Calculated mean nearest-neighbour distance, minimum direct gap and effective hole mass of crystals of space group I-4

We calculated the mean nearest-neighbour distance, minimum direct gap and effective hole mass of 8 crystals of space group I-4 with r2SCAN+rVV10, using the unnamed plane-wave code, and collected the results in the table below. The mean atomic mass is set by the formula alone, not by the calculations.

| crystal | mean nearest-neighbour distance (Å) | mean atomic mass (u) | minimum direct gap (eV) | hole mass (mₑ) |
|---|---|---|---|---|
| Sc2TaVO8 | 1.866 | 37 | 2.9 | 2.18 |
| Sc2TaBiO8 | 1.993 | 51 | 2.2 | 1.92 |
| Sc2TaNbO8 | 1.932 | 41 | 4.2 | 1.76 |
| ZnSnPbSe4 | 2.556 | 101 | 1.4 | 1.21 |
| GaAg2BS4 | 2.131 | 53 | 2.3 | 0.83 |
| ZnSiPbSe4 | 2.408 | 88 | 1.7 | 0.74 |
| SiSnPb2P4 | 2.449 | 86 | 0.6 | 0.49 |
| Zn2SiSnP4 | 2.317 | 50 | 1.7 | 0.25 |

- The largest minimum direct gap belongs to Sc2TaNbO8 (4.2 eV), the smallest minimum direct gap to SiSnPb2P4 (0.6 eV).
- Ordering the crystals by rising minimum direct gap puts them roughly in order of falling mean nearest-neighbour distance.
- Sc2TaNbO8 and Sc2TaVO8 are an exception. Sc2TaNbO8 has a larger minimum direct gap than Sc2TaVO8 (4.2 eV and 2.9 eV), but a larger mean nearest-neighbour distance (1.932 Å and 1.866 Å).
- Averaged over the 3 crystals that contain oxygen, the minimum direct gap is 3.1 eV. For the others it is 1.5 eV.